The table below collects the Fermi velocities for 15 crystals of three elements, computed with WC in SIESTA. Unlike the other columns, the mean atomic mass follows from the formula alone.

| crystal | mean Fermi velocity (×10⁵ m/s) | mean atomic mass (u) |
|---|---|---|
| Mg2ZnPd (Heusler) | 11.503 | 55.10 |
| AlGaAu (half-Heusler) | 11.501 | 97.89 |
| Cu2AuSn (Heusler) | 11.418 | 110.69 |
| Mg2InPd (F-43m) | 11.398 | 67.46 |
| AuPd2Ge (Heusler) | 6.145 | 120.61 |
| NbMoN2 (P-3m1) | 6.130 | 54.22 |
| Ni2SiGe (Pmm2) | 5.857 | 54.53 |
| ZrZnCu2 (Heusler) | 5.646 | 70.92 |
| ZnCuS2 (C2/m) | 5.583 | 48.26 |
| Al2NiRu (P4/mmm) | 5.240 | 53.43 |
| Ni2AsBr (P-6m2) | 3.658 | 68.05 |
| MgTa2Au (Pmmm) | 3.312 | 145.79 |
| NiRhRu2 (Pmmm) | 3.218 | 90.94 |
| Hf2TaC (Imm2) | 2.915 | 137.49 |
| NaRhO2 (R-3m) | 1.519 | 39.47 |

There is no obvious connection in this table between the Fermi velocity of a crystal and its mean atomic mass.